### Calculated volume per atom, density and bulk modulus for crystals of space group C2/m

Calculated volume per atom, density and bulk modulus of 14 crystals of space group C2/m. Method SevenNet-0, program SevenNet 0.13.0. Mean atomic mass: from the formula, not from the calculations.

```json
[
  {"crystal": "Si6GeSnO16", "mean atomic mass (u)": 25.7, "volume per atom (Å³)": 8.79, "density (g/cm³)": 4.849, "bulk modulus (GPa)": 269.5},
  {"crystal": "Sc3Al2N5", "mean atomic mass (u)": 25.9, "volume per atom (Å³)": 10.38, "density (g/cm³)": 4.141, "bulk modulus (GPa)": 246.6},
  {"crystal": "Cr5W2", "mean atomic mass (u)": 89.7, "volume per atom (Å³)": 13.06, "density (g/cm³)": 11.403, "bulk modulus (GPa)": 220.0},
  {"crystal": "Sc6AlN7", "mean atomic mass (u)": 28.2, "volume per atom (Å³)": 11.05, "density (g/cm³)": 4.239, "bulk modulus (GPa)": 195.9},
  {"crystal": "YSc2InN4", "mean atomic mass (u)": 43.7, "volume per atom (Å³)": 12.68, "density (g/cm³)": 5.725, "bulk modulus (GPa)": 169.1},
  {"crystal": "Mg5Cu2O7", "mean atomic mass (u)": 25.8, "volume per atom (Å³)": 9.59, "density (g/cm³)": 4.462, "bulk modulus (GPa)": 163.9},
  {"crystal": "LaHfFe4Si4", "mean atomic mass (u)": 65.3, "volume per atom (Å³)": 14.75, "density (g/cm³)": 7.354, "bulk modulus (GPa)": 161.6},
  {"crystal": "Cu4SiSnO8", "mean atomic mass (u)": 37.8, "volume per atom (Å³)": 10.90, "density (g/cm³)": 5.758, "bulk modulus (GPa)": 134.9},
  {"crystal": "FeNi5O6", "mean atomic mass (u)": 37.1, "volume per atom (Å³)": 9.60, "density (g/cm³)": 6.418, "bulk modulus (GPa)": 130.8},
  {"crystal": "MnFe6", "mean atomic mass (u)": 55.7, "volume per atom (Å³)": 11.19, "density (g/cm³)": 8.271, "bulk modulus (GPa)": 127.5},
  {"crystal": "Hf9Ta3In10", "mean atomic mass (u)": 149.9, "volume per atom (Å³)": 22.15, "density (g/cm³)": 11.239, "bulk modulus (GPa)": 112.1},
  {"crystal": "Ti5SnAs6", "mean atomic mass (u)": 67.3, "volume per atom (Å³)": 18.32, "density (g/cm³)": 6.102, "bulk modulus (GPa)": 100.7},
  {"crystal": "BaSrO4", "mean atomic mass (u)": 48.2, "volume per atom (Å³)": 20.00, "density (g/cm³)": 3.998, "bulk modulus (GPa)": 49.0},
  {"crystal": "TiMo2SnSe8", "mean atomic mass (u)": 82.5, "volume per atom (Å³)": 23.27, "density (g/cm³)": 5.889, "bulk modulus (GPa)": 35.6}
]
```

Where bulk modulus is higher, volume per atom is mostly smaller. Cr5W2 and FeNi5O6 go against this. Cr5W2 has the higher bulk modulus (220.0 GPa against 130.8 GPa) but a larger volume per atom (13.06 Å³ against 9.60 Å³). Of all entries, Si6GeSnO16 has the highest bulk modulus and TiMo2SnSe8 the lowest bulk modulus, with 269.5 GPa and 35.6 GPa. Averaged over the 3 crystals that contain nitrogen, bulk modulus is 203.9 GPa. The remaining crystals average 136.9 GPa.